Each row holds one of 18 point defects in crystals that contain bromine. The columns give defect formation energy and maximum gap near the Fermi level. The values come from calculations with PBE in GPAW 26.7.0.

| crystal | crystal structure | defect | defect formation energy (eV) | max. gap near the Fermi level (eV) |
|---|---|---|---|---|
| K3BrCl2 | P-3m1 | Cl-on-Br antisite, cell of 36 atoms | −0.32 | 4.48 |
| CsLiBr2 | P4/nmm | Li vacancy, cell of 31 atoms | 3.76 | 4.28 |
| CsKBr2 | R-3m | Cs-on-K antisite, cell of 28 atoms | −0.03 | 4.28 |
| SrCaBr4 | R-3m | Sr vacancy, cell of 23 atoms | 7.96 | 4.05 |
| CsRbK2I2Br2 | I-4m2 | Cs-on-K antisite (next to 2 Br and 4 I), cell of 32 atoms | −0.07 | 3.83 |
| CsAlBr4 | Pnma | Br interstitial, cell of 25 atoms | 0.72 | 2.80 |
| KInBr2 | P-3m1 | Br interstitial, cell of 37 atoms | 0.40 | 2.32 |
| RbTl5BrCl5 | Pmmm | Cl vacancy (site 1 of 3), cell of 23 atoms | 3.21 | 2.18 |
| CsRbTeBr6 | F-43m | Rb vacancy, cell of 35 atoms | 4.32 | 2.05 |
| Cs2LiInBr6 | Fm-3m | Cs vacancy, cell of 29 atoms | 4.85 | 2.00 |
| TlBr | rock salt | H interstitial, cell of 33 atoms | 2.21 | 1.16 |
| Ag4Br3Cl | Pm-3m | Br interstitial, cell of 33 atoms | 0.88 | 0.78 |
| CaMgAsBr | Pmm2 | As vacancy, cell of 31 atoms | 2.88 | 0.64 |
| Ti2BrN2Cl | – | Br-on-Cl antisite, sheet, cell of 24 atoms | 0.37 | 0.61 |
| Cu6As2P3Br3 | R3 | Br-on-As antisite (site 2 of 2), cell of 28 atoms | 0.59 | 0.60 |
| Cs2InAgBr6 | Fm-3m | H interstitial, cell of 31 atoms | 0.89 | 0.53 |
| Ag2BrCl | R-3m | Ag interstitial, −1.5% biaxial strain in the (0001) plane, cell of 29 atoms | 1.67 | 0.50 |
| LiCrAsBr | P3m1 | As vacancy, cell of 35 atoms | 1.96 | 0.44 |

Of the crystals in the table, the Cl-on-Br antisite in K3BrCl2 has the largest maximum gap near the Fermi level, at 4.48 eV. The smallest maximum gap near the Fermi level belongs to the As vacancy in LiCrAsBr, at 0.44 eV. In this table the maximum gap near the Fermi level and the defect formation energy show no clear relation.

Each defect is neutral. Atoms added or removed are taken from or given to the pure elements.